Crystals that contain yttrium compared by transverse speed of sound, volume per atom and elastic constant C12

The table lists the transverse speed of sound, volume per atom and elastic constant C12 of 14 crystals that contain yttrium, all calculated with PBEsol in GPAW.

| crystal | structure | transverse speed of sound (km/s) | volume per atom (Å³) | C12 (GPa) |
|---|---|---|---|---|
| YB2C2 | P4/mbm | 5.5 | 9.9 | 214.88 |
| YAlN2 | R-3m | 4.5 | 11.3 | 137.50 |
| YTaSi2O8 | I-4 | 4.1 | 9.9 | 187.70 |
| Lu2YScO6 | R3 | 3.3 | 14.0 | 111.07 |
| Ba2YBiO6 | Fm-3m | 3.2 | 15.7 | 63.53 |
| LiYS2 | R-3m | 3.1 | 19.6 | 33.47 |
| NaYS2 | R-3m | 3.1 | 22.1 | 29.31 |
| YAlAs2 | P4/mmm | 2.8 | 21.7 | 66.67 |
| YNi2 | cubic Laves | 2.7 | 14.7 | 106.46 |
| YInCu2 | Heusler | 2.3 | 17.5 | 76.04 |
| CsYSe2 | R-3m | 2.2 | 31.2 | 19.62 |
| YRh | CsCl type | 2.1 | 19.4 | 99.70 |
| YCd | CsCl type | 2.1 | 25.0 | 54.80 |
| YBi | rock salt | 2.0 | 30.3 | 16.21 |

Where the elastic constant C12 is higher, the volume per atom tends to be smaller. YRh and Ba2YBiO6 break the tendency. The elastic constant C12 is higher for YRh (99.70 GPa, against 63.53 GPa), while the volume per atom is larger for YRh (19.4 Å³, against 15.7 Å³). The elastic constant C12 is highest for YB2C2 and lowest for YBi: 214.88 GPa against 16.21 GPa.